**Table of formation energy, Poisson's ratio, bulk modulus and band gap for a set of crystals of three elements**

We ran rVV10 calculations in the unnamed plane-wave code for 15 crystals of three elements. The table gives the resulting formation energy, Poisson's ratio, bulk modulus and band gap for each of them.

| crystal | formation energy (eV/atom) | Poisson's ratio | bulk modulus (GPa) | band gap (eV) |
|---|---|---|---|---|
| Zr3TiTe8 (R-3m) | -0.77 | 0.3219 | 28 | 0.00 |
| ZnWO4 (P2/c) | -2.12 | 0.3496 | 145 | 2.81 |
| ScSiTe3 (P-31m) | -0.64 | 0.2516 | 28 | 0.53 |
| PTeI (P3m1) | -0.13 | 0.2593 | 30 | 0.71 |
| W3Te2S4 (P1) | -0.58 | 0.2761 | 49 | 0.81 |
| Zr2Te3Se (P3m1) | -0.84 | 0.3232 | 33 | 0.00 |
| SbAsS3 (C2/m) | -0.28 | 0.3170 | 25 | 0.62 |
| WTeSe (P-3m1) | -0.19 | 0.2241 | 46 | 0.61 |
| Sc2Ge2Te5 (P-3m1) | -0.67 | 0.2576 | 36 | 0.72 |
| Ga2Se2S3 (C2/m) | -0.43 | 0.2631 | 26 | 0.92 |
| GeSnS2 (Pmn2_1) | -0.52 | 0.2535 | 31 | 0.90 |
| SiGeS4 (I4_1/a) | -0.56 | 0.2781 | 36 | 0.76 |
| ZrCu2Cl6 (R-3) | -1.37 | 0.3247 | 21 | 1.50 |
| Sb2TeSe2 (R3m) | -0.22 | 0.2567 | 38 | 0.28 |
| CaHfBr6 (Pmma) | -1.79 | 0.3156 | 27 | 1.02 |

At the top of the range, the Poisson's ratio of ZnWO4 is highest, at 0.3496. At the bottom sits WTeSe, with 0.2241. There is a general tendency for a higher Poisson's ratio to come with a lower formation energy, with some exceptions. An exception to this trend shows up with SbAsS3 and Sc2Ge2Te5. Although SbAsS3 has the higher Poisson's ratio of the two (0.3170 against 0.2576), its formation energy is higher, at -0.28 eV/atom against -0.67 eV/atom. The 3 crystals that contain zirconium have a mean Poisson's ratio of 0.3233, compared with 0.2752 for the rest. The Poisson's ratio hardly separates SbAsS3 from CaHfBr6 (0.3170 against 0.3156), while the formation energy does, at -0.28 eV/atom and -1.79 eV/atom.